# Point defects in crystals that contain tin: distance to the site's neighbours and change in volume per atom

This table holds calculated distance to the site's neighbours and change in volume per atom for 9 point defects in crystals that contain tin. The method was SevenNet-0, and the program was SevenNet 0.13.0.

| crystal | crystal structure | defect | mean distance to neighbours (Å) | change in volume (%) |
|---|---|---|---|---|
| CdSnS3 | R-3 | Bi-doped, cell of 30 atoms | 2.71 | 1.9 |
| CsRbSnI6 | F-43m | Fe-doped, cell of 36 atoms | 2.67 | -1.8 |
| Ge5Sn3 | P3m1 | 20% P | 2.51 | -2.2 |
| Si5Sn3 | Pm | 5% B | 2.22 | -2.6 |
| Zn2SnO4 | spinel | 6.25% N | 2.06 | 0.0 |
| Ge5SnN8 | R-3m | 20% Ga | 1.99 | 1.5 |
| Si2Ge3Sn | I-4m2 | 6.67% C | 1.98 | -4.5 |
| Si4SnC5 | R3m | B-doped, cell of 30 atoms | 1.80 | -2.4 |
| Sn3N4 | P6_3/m | B-doped, cell of 28 atoms | 1.63 | -9.8 |

A larger distance to the site's neighbours usually goes with a larger change in volume per atom in this table. Not all pairs follow the trend. Ge5Sn3 with 20% P has a larger distance to the site's neighbours than Ge5SnN8 with 20% Ga (2.51 Å vs. 1.99 Å). Its change in volume per atom is smaller, though: -2.2 % vs. 1.5 %. The distance to the site's neighbours is largest for Bi-doped CdSnS3 and smallest for B-doped Sn3N4. The two values are 2.71 Å and 1.63 Å. Distance to the site's neighbours: 1.99 Å for Ge5SnN8 with 20% Ga, 1.98 Å for Si2Ge3Sn with 6.67% C. Change in volume per atom: 1.5 % and -4.5 %. Close in the first, clearly apart in the second.